## Calculated elastic constant C33, elastic constant C44, maximum zone-centre phonon frequency without LO shift and shear modulus for crystals that contain silicon

Calculated with PET-OMat-S in UPET 0.3.1, the elastic constant C33, elastic constant C44, maximum zone-centre phonon frequency without LO shift and shear modulus of 10 crystals that contain silicon are collected in the table below.

| crystal | structure | C33 (GPa) | C44 (GPa) | max. phonon at Γ, no LO shift (cm⁻¹) | shear modulus (GPa) |
|---|---|---|---|---|---|
| Si4SnC5 | I-4m2 | 331 | 181.96 | 858.24 | 151.4 |
| TaGaSi | P3_212 | 355 | 66.26 | 335.72 | 87.3 |
| Co3RuSi8 | R-3m | 249 | 68.67 | 364.03 | 60.3 |
| Si7Ge3 | I-4m2 | 134 | 66.01 | 491.68 | 55.7 |
| Si5Sn | P31m | 168 | 41.28 | 489.68 | 48.1 |
| FeNiSi4 | R-3m | 215 | 40.23 | 351.01 | 43.6 |
| Li2ZnSi3 | P3m1 | 123 | 43.73 | 363.44 | 42.2 |
| TiCoPd3Si10 | R3m | 201 | 40.01 | 384.14 | 40.7 |
| Si4Ge7Sn3 | R3m | 121 | 32.60 | 373.54 | 36.0 |
| BaEuSi4 | P-3m1 | 76 | 47.46 | 402.65 | 30.4 |

- Crystals with a higher elastic constant C33 mostly have a higher shear modulus as well.
- Compared with Si7Ge3, FeNiSi4 has the higher elastic constant C33 (215 GPa against 134 GPa), yet its shear modulus, at 43.6 GPa against 55.7 GPa, is lower.
- Of all entries, Si4SnC5 has the highest shear modulus, at 151.4 GPa, and BaEuSi4 the lowest, at 30.4 GPa.